Minimum direct gap and formation energy for a set of crystals that contain zinc

For this exercise I calculated the minimum direct gap and formation energy of 13 crystals that contain zinc with PBEsol, running VASP 6.6.1, and collected the results in the table below. Unlike the other columns, the mean atomic mass needs no calculation beyond the formula.

```
crystal	mean atomic mass (u)	minimum direct gap (eV)	formation energy (eV/atom)
Mg3ZnSi2Sn2O12 (P1)	31.2	2.422	-2.32
TiZnIn2N4 (P-6m2)	49.9	0.480	-0.33
ZnCd3Se2S2 (Cmm2)	78.1	0.816	-0.61
Zn5HgTe4Se2 (P3m1)	99.7	0.289	-0.40
Zn2Pb3Se2S3 (R3m)	100.6	1.012	-0.43
Zn5HgTe6 (Cm)	107.8	0.809	-0.35
NaZnCuTe2 (P-4m2)	81.4	0.429	-0.24
Zn3CdHg2Te6 (Cm)	122.9	0.261	-0.29
ZnSnO3 (Amm2)	46.4	0.310	-1.37
ZnCd3Te2Se2 (Amm2)	102.0	0.391	-0.46
MgZn5Se6 (R3)	68.8	1.418	-0.75
MgZn3S4 (Pm)	43.6	2.295	-0.95
Zn5PbTe5Se (P3m1)	104.3	0.192	-0.35
```

I see a tendency for formation energy and mean atomic mass to go up together, with some exceptions. Among the exceptions I count TiZnIn2N4 and ZnCd3Te2Se2. Here the crystal with the higher formation energy, TiZnIn2N4 (-0.33 eV/atom against -0.46 eV/atom), has the lower mean atomic mass (49.9 u against 102.0 u).